For this report, 7 crystals of three elements were studied. Their band gaps, as calculated with PBE+D3(BJ) in Quantum ESPRESSO, are shown in the table. The crystal structures used here had been relaxed beforehand with a different method, PBEsol. Unlike the other columns, the mean atomic mass was not calculated in the runs but simply worked out from the formula.

| crystal | structure | mean atomic mass (u) | band gap (eV) |
|---|---|---|---|
| Na6SO5 | P3 | 20.8 | 1.48 |
| AlInO3 | R32 | 38.0 | 2.56 |
| Cu2SeS | P3m1 | 59.5 | 0.00 |
| GaInP2 | P-4m2 | 61.6 | 0.98 |
| Mg4TlSb | R-3m | 70.6 | 0.00 |
| RbKSe3 | Cm | 72.3 | 0.68 |
| InAuTe2 | P3m1 | 141.7 | 0.00 |

The mean atomic mass and the band gap tend to move in opposite directions, so a higher mean atomic mass usually comes with a smaller band gap. RbKSe3 and Cu2SeS go against this tendency. RbKSe3 has the higher mean atomic mass of the two (72.3 u against 59.5 u), but its band gap (0.68 eV) is larger than that of Cu2SeS (0.00 eV).